Crystals that contain lead: band gaps

The table lists band gaps for 8 crystals that contain lead, calculated with LDA (VWN) in FLEUR. The calculations use structures relaxed with rev-vdW-DF2. Unlike the other columns, the mean atomic mass comes from the formula alone.

\begin{tabular}{lrrr}
\hline
crystal & structure & band gap (eV) & mean atomic mass (u) \\
\hline
SnPbI4 & R-3m & 1.778 & 138.92 \\
MgPbS2 & R3m & 1.131 & 73.91 \\
PbS & Cmcm & 0.950 & 119.63 \\
PbSe & Cmcm & 0.640 & 143.09 \\
Pb8Se7S & Pmmm & 0.232 & 140.15 \\
PbS & P6\_3mc & 0.180 & 119.63 \\
InPbSe & R-3m & 0.000 & 133.66 \\
SiPbN2 & P-6m2 & 0.000 & 65.82 \\
\hline
\end{tabular}

There is no evident relation between the band gap and the mean atomic mass among the crystals listed.